The density of states near the Fermi level and maximum atomic spin moment of crystals that contain palladium

For 12 crystals that contain palladium, the table gives the density of states near the Fermi level and maximum atomic spin moment. The values come from calculations with PBEsol, carried out in VASP 6.6.1.

| crystal | structure | DOS within 0.2 eV of the Fermi level (states/eV per atom) | max. spin moment of an atom (μB) |
|---|---|---|---|
| Fe2CoPdB2 | Cm | 0.86 | 2.161 |
| CoNi2Pd2 | I4mm | 1.35 | 1.837 |
| CoPdPtRu | Pmmm | 1.51 | 1.572 |
| Fe6CoPd | Amm2 | 0.76 | 2.712 |
| Ni3Pd2Pt3 | Pmmm | 1.66 | 0.724 |
| MnFeCo3Pd3 | Amm2 | 0.98 | 3.397 |
| Fe2Co3Pd | P3m1 | 1.07 | 2.502 |
| CoPdPt | P3m1 | 1.05 | 1.964 |
| Ni2PdPt | Pmm2 | 1.72 | 0.757 |
| CoPd | NiAs type | 1.03 | 1.907 |
| AlNi6Pd | P4/mmm | 1.30 | 0.446 |
| FeNi3Pd3Pt | P-4m2 | 1.08 | 3.000 |

Among these crystals, Ni2PdPt reaches the highest density of states near the Fermi level. The crystal with the lowest density of states near the Fermi level is Fe6CoPd. On the whole, the crystals with the higher density of states near the Fermi level are those with the smaller maximum atomic spin moment. FeNi3Pd3Pt and Fe2CoPdB2 form an exception. The density of states near the Fermi level of FeNi3Pd3Pt (1.08 states/eV per atom) is higher than that of Fe2CoPdB2 (0.86 states/eV per atom). Even so, the maximum atomic spin moment of FeNi3Pd3Pt (3.000 μB) is larger than that of Fe2CoPdB2 (2.161 μB). A further exception appears when CoPdPtRu is compared with AlNi6Pd. Here CoPdPtRu shows the higher density of states near the Fermi level (1.51 states/eV per atom against 1.30 states/eV per atom). Yet its maximum atomic spin moment of 1.572 μB is larger than the 0.446 μB found for AlNi6Pd. The 5 crystals that contain iron have a mean density of states near the Fermi level of 0.95 states/eV per atom. The others average 1.37 states/eV per atom.